This table covers 15 crystals of four elements. Its columns show the net spin moment per atom, volume per atom and formation energy. Each value is the result of a calculation with PBE, done in VASP 6.6.1. PBE tends to overestimate volumes slightly. The densities it gives are slightly low for the same reason.

```
crystal               net moment per atom (μB)  volume per atom (Å³)  formation energy (eV/atom)
LiMnFeO4 (Imma)                           0.84                  9.97                      −1.659
ZrCrAgSe4 (P2/m)                          0.43                 23.60                      −0.762
Hf2Fe3Si2P2 (Cmce)                        0.00                 13.13                      −0.751
Co3NiSb6As6 (R-3)                         0.00                 20.82                      −0.200
Nb6Cr3Ni3C2 (Imm2)                        0.00                 13.48                      −0.254
MnFeNi3Pd3 (Amm2)                         1.20                 13.14                      −0.107
FeNiSi2O6 (R-3)                           0.60                 10.87                      −1.644
Mg18FeCo4Ni3 (Cm)                         0.19                 17.75                       0.081
Ta6Co16Si6Ge (Fm-3m)                      0.00                 12.07                      −0.543
Hf3Co2Cu2Sn4 (C2/m)                       0.06                 18.24                      −0.202
VAlCu4O6 (F222)                           0.01                 10.01                      −1.243
LaCrTl6Ni2 (Pmmn)                         0.38                 23.22                       0.091
Sc2CrFe3Si4 (Pma2)                        0.19                 13.30                      −0.638
Hf3Al2FeC (Fd-3m)                         0.02                 15.44                      −0.592
SrMnNO2 (P4/mmm)                          0.39                 11.51                      −1.469
```

As a rule, the formation energy goes up with the volume per atom. It is a tendency, not a law. The tendency does not hold for ZrCrAgSe4 and MnFeNi3Pd3. With 23.60 Å³ against 13.14 Å³, ZrCrAgSe4 has the larger volume per atom, but with −0.762 eV/atom against −0.107 eV/atom, its formation energy is lower.